### Band gap, electron affinity and ionisation energy of films that contain tantalum

I calculated the band gap, electron affinity and ionisation energy of 9 films that contain tantalum with HSE06, using VASP, and the table lists the results. The structures used here had been relaxed beforehand with r2SCAN, not with the method of the calculations themselves.

| crystal | crystal structure | film | band gap (eV) | electron affinity (eV) | ionisation energy (eV) |
|---|---|---|---|---|---|
| TaAs(110) | I4_1md | 6.1 Å | 0.151 | 4.056 | 4.207 |
| TaNbP2(010) | Pc | 9.4 Å | 0.216 | 3.862 | 4.077 |
| Mg2TaN3(010) | C2/m | 4.6 Å | 0.268 | 4.541 | 4.809 |
| LiTaO2(11-20) | P6_3/mmc | 4.3 Å | 0.342 | 2.890 | 3.232 |
| TaVO5(010) | P2_1/m | 3.7 Å | 3.324 | 4.606 | 7.930 |
| ScTaO4(010) | P-1 | 15.3 Å | 3.391 | 1.176 | 4.567 |
| Ta2CoO6(001) | P4_2/mnm | 18.0 Å | 3.744 | 3.611 | 7.354 |
| LiTaO3(11-20) | R3c | 7.8 Å | 4.608 | 3.503 | 8.111 |
| TaInO4(010) | P2/c | 11.6 Å | 4.757 | 3.330 | 8.087 |

On the whole, the band gap is larger where the ionisation energy is higher. The tendency does not hold for TaAs(110) and LiTaO2(11-20): with 4.207 eV the ionisation energy of TaAs(110) is higher than the 3.232 eV of LiTaO2(11-20), while the band gap of TaAs(110), 0.151 eV, is smaller than that of LiTaO2(11-20), 0.342 eV.

A mean band gap of 3.361 eV for the 6 crystals that contain oxygen stands against a mean of 0.212 eV for all others. Of the crystals listed, TaInO4(010) has the largest band gap, 4.757 eV, and TaAs(110) the smallest, 0.151 eV.